## Films with (11-20) faces: mean nearest-neighbour distance, minimum direct gap, ionisation energy and electron affinity

The table below lists the mean nearest-neighbour distance, minimum direct gap, ionisation energy and electron affinity of 6 films with (11-20) faces. All values were calculated with vdW-DF-C09 in SIESTA.

| crystal | crystal structure | film | mean nearest-neighbour distance (Å) | minimum direct gap (eV) | ionisation energy (eV) | electron affinity (eV) |
|---|---|---|---|---|---|---|
| Li5Ga5Te8S2(11-20) | – | 11 Å, S at the surface | 2.48 | 0.77 | 5.089 | 4.320 |
| LiGaTe2(11-20) | – | 11 Å, Te at the surface | 2.60 | 0.64 | 5.064 | 4.426 |
| Tl2BrCl(11-20) | R-3m | 6.8 Å | 3.15 | 1.86 | 5.150 | 3.382 |
| Li5Ga5Te8Se2(11-20) | – | 11 Å, Se at the surface | 2.54 | 0.71 | 5.114 | 4.400 |
| YTlS2(11-20) | R-3m | 7.9 Å | 2.73 | 2.19 | 4.585 | 2.781 |
| AlN(11-20) | wurtzite | 4.7 Å | 1.84 | 1.98 | 5.479 | 3.498 |

The minimum direct gap was largest for YTlS2(11-20), at 2.19 eV, and smallest for LiGaTe2(11-20), at 0.64 eV. Crystals with a larger electron affinity generally had a smaller minimum direct gap. A comparison of AlN(11-20) and Tl2BrCl(11-20) gave a contrary result: AlN(11-20) had a larger electron affinity (3.498 eV, against 3.382 eV for Tl2BrCl(11-20)), but its minimum direct gap was larger (1.98 eV, against 1.86 eV). For the rest of the table the mean minimum direct gap was 2.01 eV, whereas for the 3 crystals that contain tellurium it was 0.71 eV.